This page gives calculated density of states near the Fermi level and formation energy for 14 crystals that contain gold. The calculations were done in GPAW at the LDA level.

```
crystal        structure  DOS within 0.2 eV of the Fermi level (states/eV per atom)  formation energy (eV/atom)
ScAu4               I4/m                                                       0.27                       −0.62
Ca2AgAu          Heusler                                                       0.65                       −0.57
Al3CoAu             P3m1                                                       0.23                       −0.54
In2Au       antifluorite                                                       0.34                       −0.30
AuSn           NiAs type                                                       0.31                       −0.23
AuPdSn8             C222                                                       0.38                       −0.21
Al2Au2PdSb         P-4m2                                                       0.31                       −0.18
Au2Cl3              R-3c                                                       0.86                       −0.17
Au2SnBi            P-6m2                                                       0.44                       −0.14
InAu2Pd             P3m1                                                       0.35                       −0.12
In2Au2PdSb         P-4m2                                                       0.36                       −0.12
Au2PdSn2Sb         P-4m2                                                       0.40                       −0.07
AuSe                C2/m                                                       0.23                       −0.04
Cu2Au          CdI2 type                                                       0.29                        0.07
```

In this table the density of states near the Fermi level and the formation energy do not seem to be related in any clear way.